**Computed density of states near the Fermi level and defect formation energy of point defects in crystals that contain zirconium**

The following table gives the density of states near the Fermi level and defect formation energy for 7 point defects in crystals that contain zirconium. These values come from PBE calculations carried out in ABINIT 10.8.3.

```
crystal	crystal structure	defect	DOS within 0.4 eV of the Fermi level (states/eV per atom)	defect formation energy (eV)
ZrAl2	P6_3/mmc	Al-on-Zr antisite, cell of 36 atoms	0.405	0.451
ZrWS2	Pmm2	S vacancy (next to 4 W and 2 Zr), cell of 31 atoms	0.497	1.918
ZrHfCN	R3m	N vacancy, cell of 27 atoms	0.238	2.888
Zr4Al3	P6/mmm	Zr-on-Al antisite, cell of 28 atoms	0.766	2.920
ZrTaSi2	R-3m	Zr vacancy, cell of 27 atoms	0.539	3.313
ZrTiSi4	F222	Zr vacancy, cell of 35 atoms	0.427	3.848
ZrHfAl4C5	R3m	Al vacancy (site 2 of 4), cell of 32 atoms	0.271	6.057
```

Values of the defect formation energy lie between 0.451 eV, for the Al-on-Zr antisite in ZrAl2, and 6.057 eV, for the Al vacancy in ZrHfAl4C5. Ordering the crystals by density of states near the Fermi level does not produce a recognizable trend in the defect formation energy.

The defects are neutral, and their energies refer to atoms exchanged with the pure elements.